**Longitudinal speed of sound, elastic constant C12 and lattice parameter a of crystals with the cubic perovskite structure**

The table below lists the longitudinal speed of sound, elastic constant C12 and lattice parameter a of 14 crystals with the cubic perovskite structure. All values were calculated with PET-OMat-S in UPET.

| crystal | longitudinal speed of sound (km/s) | C12 (GPa) | a (Å) |
|---|---|---|---|
| CsCaCl3 | 3.84 | 10.4 | 5.4681 |
| KCdF3 | 4.64 | 30.4 | 4.4688 |
| BaPbO3 | 4.82 | 50.3 | 4.3518 |
| RbBiO3 | 4.91 | 20.1 | 4.3387 |
| MoPbO3 | 4.98 | 133.7 | 4.0886 |
| SrCuH3 | 5.00 | 44.8 | 3.7626 |
| RbCaF3 | 5.00 | 21.8 | 4.5163 |
| SmAgO3 | 5.20 | 82.7 | 4.0536 |
| KBiO3 | 5.26 | 12.8 | 4.2898 |
| KZnF3 | 5.47 | 46.9 | 4.1304 |
| PbTiO3 | 6.00 | 116.2 | 3.9708 |
| SrMoO3 | 6.22 | 120.0 | 4.0662 |
| SrTiO3 | 7.92 | 97.5 | 3.9428 |
| VAlO3 | 8.51 | 116.5 | 3.6409 |

In this table, a larger lattice parameter a mostly comes with a lower elastic constant C12. We should read this as a tendency, since not every pair of crystals follows it. MoPbO3 does not follow this pattern. Its lattice parameter a of 4.0886 Å is larger than the 3.7626 Å of SrCuH3, yet its elastic constant C12, 133.7 GPa, is higher than that of SrCuH3 (44.8 GPa). A second exception appears when we compare KCdF3 with KBiO3. The lattice parameter a of KCdF3 is 4.4688 Å, against 4.2898 Å for KBiO3, yet its elastic constant C12 of 30.4 GPa is higher than the 12.8 GPa of KBiO3.